### Calculated minimum direct gap, ionisation energy, mean nearest-neighbour distance and surface energy for films that contain strontium

We calculated minimum direct gap, ionisation energy, mean nearest-neighbour distance and surface energy for 11 films that contain strontium. All values come from PBEsol calculations carried out in GPAW 26.7.0.

| crystal | crystal structure | film | minimum direct gap (eV) | ionisation energy (eV) | mean nearest-neighbour distance (Å) | surface energy (J/m²) |
|---|---|---|---|---|---|---|
| SrSe(110) | rock salt | 15.4 Å | 1.76 | 4.1 | 3.04 | 0.80 |
| SrF2(111) | fluorite | 16.6 Å | 6.59 | 7.8 | 2.48 | 0.38 |
| SrTe(110) | rock salt | 11.7 Å | 1.35 | 4.0 | 3.24 | 0.65 |
| SrCl2(111) | fluorite | 4.0 Å | 5.23 | 7.2 | 3.02 | 0.22 |
| SrBrF(100) | P4/nmm | 6.3 Å | 3.87 | 5.5 | 2.66 | 0.53 |
| SrCdF4(11-20) | R-3m | 5.9 Å | 4.12 | 6.5 | 2.31 | 0.54 |
| SrZn2P2(11-20) | P-3m1 | 8.1 Å | 1.20 | 3.9 | 2.49 | 0.76 |
| BaSrPI(11-20) | R3m | 9.2 Å | 1.31 | 3.3 | 3.04 | 0.60 |
| SrWO4(001) | I4_1/a | 8.9 Å | 4.41 | 7.2 | 1.91 | 0.47 |
| SrAlGaSe4(100) | P4/nbm | 3.8 Å | 2.45 | 5.8 | 2.52 | 0.28 |
| Sr2ZrTiO6(100) | I4/m | 5.6 Å | 3.63 | 5.4 | 2.00 | 1.01 |

As a rule, though not without exceptions, the ionisation energy is higher for crystals whose minimum direct gap is larger. The comparison of SrBrF(100) with SrAlGaSe4(100) runs against the tendency: the minimum direct gap of SrBrF(100) is larger (3.87 eV against 2.45 eV), whereas its ionisation energy is lower (5.5 eV against 5.8 eV). Among the 3 crystals that contain fluorine, the ionisation energy averages 6.6 eV. For the remaining crystals, the average is 5.1 eV. Of all the entries, SrF2(111) reaches the highest ionisation energy and BaSrPI(11-20) the lowest, with 7.8 eV and 3.3 eV respectively.